Computed maximum gap near the Fermi level and defect formation energy for point defects in crystals that contain selenium

Using PBE in GPAW 26.7.0, maximum gap near the Fermi level and defect formation energy were calculated for 8 point defects in crystals that contain selenium, and the table gives the results.

```
crystal       crystal structure                                                       defect  max. gap near the Fermi level (eV)  defect formation energy (eV)
Cd5HgSe4S2                 P3m1                   S vacancy (next to 4 Cd), cell of 35 atoms                                0.42                         2.599
LiGaSe2                     R3m         Se vacancy (next to 3 Ga and 1 Li), cell of 27 atoms                                0.91                         2.580
Ga2TeSe                       –                   Ga-on-Se antisite, sheet, cell of 36 atoms                                0.72                         2.563
BiSbSe3                       –  Se vacancy (next to 2 Bi and 1 Sb), sheet, cell of 19 atoms                                0.32                         1.435
Pd2TeSe3                   P2_1                  Pd vacancy (next to 4 Se), cell of 23 atoms                                0.25                         1.849
Mg2SeS                    F-43m                            Mg interstitial, cell of 33 atoms                                2.40                         3.377
Zn5Se2S3                     Cm                   Zn vacancy (site 5 of 5), cell of 29 atoms                                1.52                         3.882
Bi2Sb2Te4SeS                  –            Te vacancy (site 4 of 4), sheet, cell of 19 atoms                                0.31                         1.215
```

Of the crystals in the table, the Mg interstitial in Mg2SeS has the largest maximum gap near the Fermi level, 2.40 eV, and the Pd vacancy in Pd2TeSe3 the smallest maximum gap near the Fermi level, 0.25 eV. A tendency is clear: where the maximum gap near the Fermi level is larger, the defect formation energy is mostly higher too. Against the trend, the defect formation energy of the Se vacancy in LiGaSe2 (2.580 eV) is lower than that of the S vacancy in Cd5HgSe4S2 (2.599 eV), even though the maximum gap near the Fermi level of the Se vacancy in LiGaSe2 is larger, 0.91 eV against 0.42 eV. The 3 crystals that contain tellurium have a mean maximum gap near the Fermi level of 0.43 eV, the others one of 1.11 eV. All defects here are neutral. Their energies refer to atoms exchanged with the pure elements.